Calculated formation energy, Young's modulus, minimum optical phonon frequency and elastic constant C33 of crystals that contain mercury

This table holds 20 crystals that contain mercury. Each row gives the formation energy, Young's modulus, minimum optical phonon frequency and elastic constant C33, calculated with PBE in VASP.

| crystal | formation energy (eV/atom) | Young's modulus (GPa) | min. optical phonon at Γ (cm⁻¹) | C33 (GPa) |
|---|---|---|---|---|
| CsHgIBr2 (P4/mmm) | −1.0026 | 21 | 13.6 | 37.69 |
| MgHgSe2 (P3m1) | −0.7123 | 39 | 34.3 | 70.77 |
| Be3HgS4 (P3m1) | −0.6995 | 110 | 43.4 | 197.57 |
| Zn2Cd2HgS5 (R3m) | −0.5664 | 55 | 23.1 | 106.44 |
| Cd4HgS5 (R3m) | −0.5309 | 46 | 22.8 | 86.74 |
| ZnCd2HgSe4 (P3m1) | −0.5134 | 42 | 22.2 | 83.42 |
| MgHgTe2 (P6_3mc) | −0.5075 | 33 | 17.9 | 54.73 |
| ZnHgSiSe4 (I-4) | −0.4386 | 43 | 44.5 | 46.05 |
| MgHg2Te2Se (P3m1) | −0.4272 | 34 | 18.0 | 60.44 |
| HgCdSe2 (R3m) | −0.4103 | 39 | 27.7 | 71.03 |
| ZnCd3HgTe5 (R3m) | −0.3874 | 38 | 18.2 | 64.92 |
| Cd2HgTe2S (P3m1) | −0.3726 | 37 | 21.0 | 67.20 |
| Zn3HgTe4 (P3m1) | −0.3640 | 48 | 21.4 | 82.33 |
| HgCdTe2 (R3m) | −0.3091 | 35 | 23.5 | 58.83 |
| HgCdTe2 (P3m1) | −0.3020 | 34 | 21.6 | 61.66 |
| Be2HgTe2S (P3m1) | −0.2609 | 35 | 25.8 | 124.48 |
| NaAuHg (P-6m2) | −0.2501 | 26 | 39.4 | 18.46 |
| Ni2HgSi (P4/mmm) | −0.1945 | 113 | 57.3 | 171.74 |
| NaLiHg (P-6m2) | −0.1864 | 21 | −36.2 | 26.10 |
| Hg5Te3Se2 (I-4m2) | −0.1681 | 35 | 14.9 | 45.23 |

The elastic constant C33 of Be3HgS4 is 197.57 GPa. This is the highest value here. The lowest value belongs to NaAuHg, at 18.46 GPa. The table shows a trend. The Young's modulus is usually higher in crystals whose elastic constant C33 is higher. ZnHgSiSe4 has an elastic constant C33 of 46.05 GPa and a Young's modulus of 43 GPa. Be2HgTe2S has a higher elastic constant C33, 124.48 GPa. Its Young's modulus, 35 GPa, is nonetheless lower. This pair goes against the trend. The mean elastic constant C33 is 116.49 GPa for the 5 crystals that contain sulfur and 63.56 GPa for all others.

Negative phonon frequencies in the table signal imaginary modes. An imaginary mode shows that this form of the structure is not stable.